### Mean nearest-neighbour distance, bulk modulus and elastic constant C33 of crystals of space group I4/mmm that contain tin

The table below lists the mean nearest-neighbour distance, bulk modulus and elastic constant C33 of 12 crystals of space group I4/mmm that contain tin, all calculated with PET-OMat-S in UPET.

```
crystal     mean nearest-neighbour distance (Å)  bulk modulus (GPa)  C33 (GPa)
NiCuSn                                     2.56              119.33        173
HoRu2Sn2                                   2.76              108.70        154
ScFe5Sn2C2                                 2.13               74.99        194
ScRe5Sn2C2                                 2.26              229.41        364
CuPdSn                                     2.68              103.48        132
ZrFe2Sn2                                   2.71              105.68        142
Sn5Te4S                                    3.06               36.29         99
NiAuSn                                     2.70              102.54        178
Ba3Sn2O7                                   2.26              107.19        193
CoAgSn                                     2.65              100.55        129
Mg8SiGe2Sn                                 2.79               45.27         93
YScSn                                      3.11               61.09        128
```

The bulk modulus ranges from 36.29 GPa for Sn5Te4S up to 229.41 GPa for ScRe5Sn2C2. As a rule, though not without exceptions, a higher elastic constant C33 goes together with a higher bulk modulus in this table. One exception is ScFe5Sn2C2 compared with HoRu2Sn2. Its elastic constant C33 of 194 GPa exceeds the 154 GPa of HoRu2Sn2, while its bulk modulus of 74.99 GPa is lower than the 108.70 GPa of HoRu2Sn2.